# The maximum zone-centre phonon frequency without LO shift, minimum optical phonon frequency and elastic constant C11 of crystals that contain lead

The table lists the maximum zone-centre phonon frequency without LO shift, minimum optical phonon frequency and elastic constant C11 of 10 crystals that contain lead, all calculated with PBEsol in the unnamed code.

| crystal | structure | max. phonon at Γ, no LO shift (cm⁻¹) | min. optical phonon at Γ (cm⁻¹) | C11 (GPa) |
|---|---|---|---|---|
| SnPb3O6 | R-3 | 635.74 | 69 | 190 |
| Ba2TiPbO6 | Fm-3m | 730.85 | -27 | 268 |
| LaAuPb | P6_3mc | 136.42 | 56 | 130 |
| Zn3PbTe4 | P6_3mc | 177.63 | 23 | 48 |
| Pb3SeS2 | P-3m1 | 227.73 | 46 | 98 |
| CaPb3Se2S2 | P4/mmm | 175.14 | 32 | 138 |
| Sr2HfPbO6 | Fm-3m | 805.93 | -191 | 287 |
| Ba2Ti3PbO9 | P-3m1 | 749.20 | -166 | 335 |
| HgPbSeS | P4/mmm | 169.18 | -31 | 84 |
| MgCdPb2P4 | I-4 | 352.37 | 52 | 73 |

As a rule, though not without exceptions, a higher maximum zone-centre phonon frequency without LO shift goes with a higher elastic constant C11 in this table. Compare Zn3PbTe4 with LaAuPb: a higher maximum zone-centre phonon frequency without LO shift for Zn3PbTe4 (177.63 cm⁻¹ against 136.42 cm⁻¹) comes with a lower elastic constant C11 (48 GPa against 130 GPa). MgCdPb2P4 and CaPb3Se2S2 also break the trend. The maximum zone-centre phonon frequency without LO shift of MgCdPb2P4 is higher (352.37 cm⁻¹ vs. 175.14 cm⁻¹), but its elastic constant C11 is lower (73 GPa vs. 138 GPa). The 4 crystals that contain oxygen have a mean elastic constant C11 of 270 GPa, the others one of 95 GPa. In the phonon table, a negative frequency stands for an imaginary one. An imaginary frequency means the structure is not stable in this form. Whether every crystal here can actually be made is not answered by these calculations. Some are known only on paper.